# Crystals with the half-Heusler structure: transverse speed of sound and heat capacity at 300 K

The table below holds calculated values of transverse speed of sound and heat capacity at 300 K for 13 crystals with the half-Heusler structure. All of them come from PBEsol runs in VASP.

```
crystal	transverse speed of sound (km/s)	isobaric heat capacity at 300 K (J/(K·mol of atoms))
LiZnAs	3.03	23.10
NiSiGe	2.58	23.29
ZrNiGe	3.39	23.32
ScNiSb	3.27	23.55
LiZnSb	2.38	23.65
LiInGe	2.65	23.80
NaLiSe	2.17	24.08
YNiSb	2.92	24.14
MgPtSb	2.03	24.35
LiCdBi	1.60	24.36
YPtSb	2.34	24.40
YAuPb	1.88	24.83
MgAgBi	1.53	25.04
```

Crystals with a higher heat capacity at 300 K mostly have a lower transverse speed of sound. YNiSb breaks the pattern relative to LiZnSb. Its heat capacity at 300 K is higher (24.14 J/(K·mol of atoms) against 23.65 J/(K·mol of atoms)), and still its transverse speed of sound is higher (2.92 km/s against 2.38 km/s). We split the table: the 3 crystals that contain germanium average 23.47 J/(K·mol of atoms) in heat capacity at 300 K, the others 24.15 J/(K·mol of atoms).